**Computed density of states near the Fermi level and defect formation energy of point defects in crystals that contain silicon**

For 18 point defects in crystals that contain silicon, density of states near the Fermi level and defect formation energy were computed with PBEsol, using VASP 6.6.1, and are collected below.

| crystal | crystal structure | defect | DOS within 0.4 eV of the Fermi level (states/eV per atom) | defect formation energy (eV) |
|---|---|---|---|---|
| Ti5Si3 | P6_3/mcm | Ti-on-Si antisite, cell of 32 atoms | 0.8 | 4.62 |
| ZrTi3Si8 | Cm | Ti vacancy (site 1 of 2), cell of 23 atoms | 0.3 | 3.63 |
| Si6GeC5 | Pmm2 | Ge-on-C antisite (site 3 of 3), cell of 48 atoms | 0.1 | 2.98 |
| Ti2SiGe | P-6m2 | Si vacancy, cell of 35 atoms | 0.7 | 2.71 |
| LaPt2Si | R-3m | Si vacancy, cell of 31 atoms | 0.5 | 2.66 |
| Si5GeSnC5 | P3m1 | C vacancy (site 3 of 5), cell of 35 atoms | 0.2 | 2.56 |
| Co3NiSi8 | Pmmm | Si vacancy (next to 2 Co and 2 Ni), cell of 23 atoms | 0.4 | 2.42 |
| Ni3IrSi4 | Pm | Si-on-Ni antisite (site 1 of 3), cell of 32 atoms | 0.3 | 2.17 |
| CoNi3Si4 | Pm | Ni vacancy (site 2 of 3), cell of 31 atoms | 0.3 | 2.09 |
| Si3Ge3C | Cm | Si vacancy (site 6 of 6), cell of 27 atoms | 0.2 | 1.87 |
| IrSi2 | fluorite | Ir interstitial, cell of 49 atoms | 0.3 | 1.65 |
| Ti2PdIrSi4 | Pm | Ti vacancy (site 2 of 2), cell of 31 atoms | 0.5 | 1.46 |
| SrAuSi3 | I4mm | Si vacancy (4-fold site), +0.75% biaxial strain in the (001) plane, cell of 24 atoms | 0.3 | 0.74 |
| Ti2NiPdSi4 | Pm | Pd-on-Si antisite (next to 2 Ni, 1 Pd, 3 Si and 4 Ti), cell of 32 atoms | 0.5 | 0.32 |
| ZrCuSiAs | P4/nmm | Cu vacancy, cell of 31 atoms | 0.2 | 0.13 |
| HfTiSi4 | P2_1/m | Hf-on-Ti antisite, cell of 24 atoms | 0.3 | 0.04 |
| NbSiC2 | P3m1 | Si-on-Nb antisite, cell of 36 atoms | 0.4 | −0.47 |
| NiSi2 | I4/mmm | Ni-on-Si antisite, −0.75% biaxial strain in the (001) plane, cell of 24 atoms | 0.3 | −0.92 |

The Ti-on-Si antisite in Ti5Si3 has the highest defect formation energy of the set, 4.62 eV, while the lowest defect formation energy is that of the Ni-on-Si antisite in NiSi2, −0.92 eV. Knowing the density of states near the Fermi level of a crystal here says little about its defect formation energy.